**Computed net spin moment per atom, density of states near the Fermi level and degree of spin polarisation near the Fermi level for crystals of space group P-4m2**

Here are the net spin moment per atom, density of states near the Fermi level and degree of spin polarisation near the Fermi level of 8 crystals of space group P-4m2, as obtained from SCAN calculations with VASP. The crystal structures were relaxed with PBE beforehand, and these calculations use those geometries. The mean atomic mass is not a calculated result. It follows directly from the chemical formula.

```
crystal     mean atomic mass (u)  net moment per atom (μB)  DOS within 0.2 eV of the Fermi level (states/eV per atom)  degree of spin polarisation (%)
MnCoCu3Pd3                 77.97                     0.896                                                      1.064                               74
TiNbO4                     34.13                     0.167                                                      0.542                               98
MnCoNi3Pd3                 76.15                     1.178                                                      0.829                               68
Fe2Co3Ni3                  58.07                     1.628                                                      0.639                               54
Fe2Ni3Au3                 109.83                     1.106                                                      0.838                               68
Fe2Ni3Pt3                 109.13                     1.312                                                      0.557                               50
MnFeNi3Pd3                 75.77                     1.304                                                      0.504                               45
RbMnCuN2                   46.39                     0.600                                                      0.325                              100
```

The net spin moment per atom ranges from 0.167 μB for TiNbO4 up to 1.628 μB for Fe2Co3Ni3. The degree of spin polarisation near the Fermi level and the net spin moment per atom tend to move in opposite directions in this table. The trend breaks for Fe2Co3Ni3 and MnFeNi3Pd3. Although Fe2Co3Ni3 has the higher degree of spin polarisation near the Fermi level of the two (54 % and 45 %), its net spin moment per atom is larger, at 1.628 μB against 1.304 μB. Of these crystals, 5 contain nickel. Their mean net spin moment per atom is 1.306 μB, while the others have a mean of 0.554 μB.